Table of maximum zone-centre phonon frequency without LO shift, volume per atom and minimum optical phonon frequency for crystals of two elements

The table lists 15 crystals of two elements together with their maximum zone-centre phonon frequency without LO shift, volume per atom and minimum optical phonon frequency, calculated with SevenNet-l3i5 in SevenNet.

```
crystal,structure,"max. phonon at Γ, no LO shift (cm⁻¹)",volume per atom (Å³),min. optical phonon at Γ (cm⁻¹)
AuPt2,CdI2 type,124,16.6,43.54
WMo2,Fmmm,219,16.0,78.63
CuIr,R-3m,235,13.6,79.88
Ti3Ga,P6_3/mmc,254,16.3,107.97
Fe3Si,Fm-3m,322,11.0,177.73
SiGe7,Pmm2,337,23.3,73.55
Mn3Si,Fm-3m,338,11.2,206.33
Si3Ge7,Imm2,351,22.6,70.89
Al2Re,CdI2 type,377,14.1,97.06
LiZn,Fd-3m,388,14.7,98.91
Cu3N,ReO3 type,511,13.9,83.91
ScB2,P6/mmm,569,10.1,348.09
LaH2,fluorite,828,15.1,447.00
Si3N4,P31c,1002,10.7,186.16
GeC,Pnnm,1009,12.9,109.03
```

- The volume per atom and the minimum optical phonon frequency tend to move in opposite directions across the table.
- The tendency does not hold for LaH2 and GeC. With a volume per atom of 15.1 Å³, LaH2 exceeds GeC (12.9 Å³), but the minimum optical phonon frequency of LaH2, 447.00 cm⁻¹, is higher than that of GeC, 109.03 cm⁻¹.
- The mean volume per atom is 19.6 Å³ over the 3 crystals that contain germanium and 13.6 Å³ over the remaining ones.
- Of all crystals listed, SiGe7 has the largest volume per atom (23.3 Å³) and ScB2 the smallest (10.1 Å³).